The table lists net spin moment per atom outside the frozen 4f shells, formation energy and volume per atom for 6 crystals that contain indium, calculated with PBE in VASP 6.6.1. The atomic mass column needs no calculation. Each value derives from the formula.

| crystal | structure | net moment per atom, without frozen 4f (μB) | formation energy (eV/atom) | volume per atom (Å³) | mean atomic mass (u) |
|---|---|---|---|---|---|
| Sm2InCo2 | Pbam | 0.00 | -0.23 | 21.05 | 107 |
| DyMn2In2Pt4 | P6_3/mmc | 0.93 | -0.56 | 19.19 | 142 |
| Tm5In11Ni6 | Cmmm | 0.00 | -0.38 | 20.41 | 112 |
| Sm2InFe2 | P4/mbm | 0.65 | -0.10 | 21.81 | 105 |
| Ho7InCo4Ge12 | P4/m | 0.00 | -0.68 | 18.72 | 99 |
| Dy11In5Tl4Fe4 | Cmmm | 0.20 | -0.29 | 24.17 | 142 |

Across the table, formation energies and volumes per atom mostly rise together. Compare Sm2InCo2 with Dy11In5Tl4Fe4: the formation energy of Sm2InCo2 is higher at -0.23 eV/atom (against -0.29 eV/atom), but its volume per atom of 21.05 Å³ is smaller than the 24.17 Å³ of Dy11In5Tl4Fe4. The formation energy ranges from -0.68 eV/atom for Ho7InCo4Ge12 to -0.10 eV/atom for Sm2InFe2.